Calculated surface energy and mean nearest-neighbour distance of films with (001) faces

For 12 films with (001) faces I have computed the surface energy and mean nearest-neighbour distance with PET-OMat-S, using UPET 0.3.1. The results are collected in the table below.

```
crystal      crystal structure    film  surface energy (J/m²)  mean nearest-neighbour distance (Å)
Nb2W(001)               I4/mmm   4.9 Å                    2.3                               2.7213
TiTe2(001)               Fd-3m   5.4 Å                    0.3                               2.6574
V4GaS8(001)              F-43m   9.6 Å                    0.3                               2.2856
Li(001)                    fcc  19.4 Å                    0.4                               3.0480
GeC(001)             rock salt   6.5 Å                    0.7                               2.1059
CrSi(001)                P2_13   9.2 Å                    2.2                               2.3494
BaCl2(001)                Pnma  18.7 Å                    0.2                               3.1124
WPbO4(001)              I4_1/a  12.2 Å                    0.2                               1.9463
Fe4Ni(001)              I4/mmm   7.1 Å                    2.6                               2.4514
Al(001)                    fcc  18.1 Å                    0.9                               2.8525
VO2(001)                  C2/m  12.3 Å                    0.6                               1.8294
Ta3N5(001)                Cmcm   5.1 Å                    1.8                               1.9375
```

For these crystals, surface energy and mean nearest-neighbour distance seem to vary independently of one another. The largest mean nearest-neighbour distance in the table belongs to BaCl2(001) and the smallest to VO2(001).